# A table of maximum zone-centre phonon frequencies without LO shift for crystals that contain silicon

Using PET-OMAD-S in UPET 0.3.1, we calculated the maximum zone-centre phonon frequencies without LO shift of 12 crystals that contain silicon, and the results are listed below. Unlike the other columns, the mean atomic mass comes straight from the formula rather than from the calculations.

```
crystal      structure  max. phonon at Γ, no LO shift (cm⁻¹)  mean atomic mass (u)
Si9C5              R3m                                898.62                    22
ZrSi5N8             Pm                               1080.96                    25
Si7C              Pmm2                                692.42                    26
TiSiN            I-4m2                                651.22                    30
TiSiGe2N4          I-4                                825.68                    35
Si9Sn             Imm2                                492.39                    37
TiVSiGe           Cmm2                                394.02                    50
Ti3WSi4           Pmmm                                416.73                    55
TaSiC2          P6_3mc                                744.31                    58
Hf2Ru3MoSi3       Amm2                                433.24                    93
W3Si4           I4/mmm                                415.46                    95
Si4Sn5Pb7         P3m1                                291.65                   135
```

The highest maximum zone-centre phonon frequency without LO shift in the table belongs to ZrSi5N8 (1080.96 cm⁻¹). The lowest maximum zone-centre phonon frequency without LO shift belongs to Si4Sn5Pb7 (291.65 cm⁻¹). Crystals with a higher maximum zone-centre phonon frequency without LO shift tend to have a lower mean atomic mass, though there are exceptions. Counterexample: TaSiC2, maximum zone-centre phonon frequency without LO shift 744.31 cm⁻¹, mean atomic mass 58 u, against Si9Sn, maximum zone-centre phonon frequency without LO shift 492.39 cm⁻¹, mean atomic mass 37 u. The maximum zone-centre phonon frequency without LO shift is higher for TaSiC2, the mean atomic mass higher. The same happens with Hf2Ru3MoSi3 and TiVSiGe: Hf2Ru3MoSi3 has a higher maximum zone-centre phonon frequency without LO shift than TiVSiGe (433.24 cm⁻¹ vs. 394.02 cm⁻¹) but a higher mean atomic mass (93 u vs. 50 u). Splitting the table, the 3 entries that contain nitrogen come out at a mean maximum zone-centre phonon frequency without LO shift of 852.62 cm⁻¹, compared with 530.98 cm⁻¹ for the remainder.